Films with (11-20) faces that contain nitrogen: calculated ionisation energy, electron affinity and minimum direct gap

The following table reports calculated values of the ionisation energy, electron affinity and minimum direct gap for 6 films with (11-20) faces that contain nitrogen, obtained at the rSCAN level in VASP. All crystals were first relaxed at the r2SCAN level, and these structures were then used throughout.

| crystal | crystal structure | film | ionisation energy (eV) | electron affinity (eV) | minimum direct gap (eV) |
|---|---|---|---|---|---|
| B2PN(11-20) | R3m | 5.8 Å | 5.610 | 4.161 | 1.5 |
| Al3AsPN(11-20) | P3m1 | 7.3 Å | 5.563 | 3.888 | 1.7 |
| GaAlN2(11-20) | P3m1 | 7.9 Å | 5.932 | 3.421 | 2.5 |
| AlBN2(11-20) | R3m | 8.5 Å | 5.281 | 2.317 | 3.0 |
| Ca2BrN(11-20) | R-3m | 5.5 Å | 2.997 | 2.194 | 0.9 |
| ScAlN2(11-20) | R3m | 11.5 Å | 4.306 | 2.058 | 2.3 |

- Ca2BrN(11-20) has the lowest ionisation energy in the table, 2.997 eV, whereas that of GaAlN2(11-20), 5.932 eV, is the highest.
- On the whole, the electron affinity and the ionisation energy rise together: where the electron affinity is larger, the ionisation energy is usually higher too.
- One pair that goes against it is B2PN(11-20) and GaAlN2(11-20). Although B2PN(11-20) has the larger electron affinity, 4.161 eV compared with 3.421 eV, its ionisation energy of 5.610 eV is lower than the 5.932 eV of GaAlN2(11-20).